Using GPAW at the HSE06@PBE level, the band gaps were computed for 9 crystals of space group R-3, and the table below reports them. A prior relaxation with r2SCAN provided the crystal structures on which these calculations are based. The mean atomic mass is taken from the chemical formula and does not depend on the calculations.

\begin{tabular}{lrr}
\hline
crystal & mean atomic mass (u) & band gap (eV) \\
\hline
Ba2LaRuO6 & 61 & 2.2 \\
NaBiO3 & 56 & 2.7 \\
SnPbB2O6 & 44 & 4.9 \\
RbBiF6 & 51 & 5.4 \\
CaZnC2O6 & 23 & 6.2 \\
KTaO3 & 54 & 6.5 \\
RbSbF6 & 40 & 7.8 \\
RbAsF6 & 34 & 8.2 \\
RbPF6 & 29 & 10.0 \\
\hline
\end{tabular}

The two properties tend to move in opposite directions: where the band gap is larger, the mean atomic mass is usually lower. A counterexample appears with KTaO3 and SnPbB2O6: with 6.5 eV against 4.9 eV, KTaO3 has the larger band gap, and still its mean atomic mass is higher, at 54 u compared with 44 u.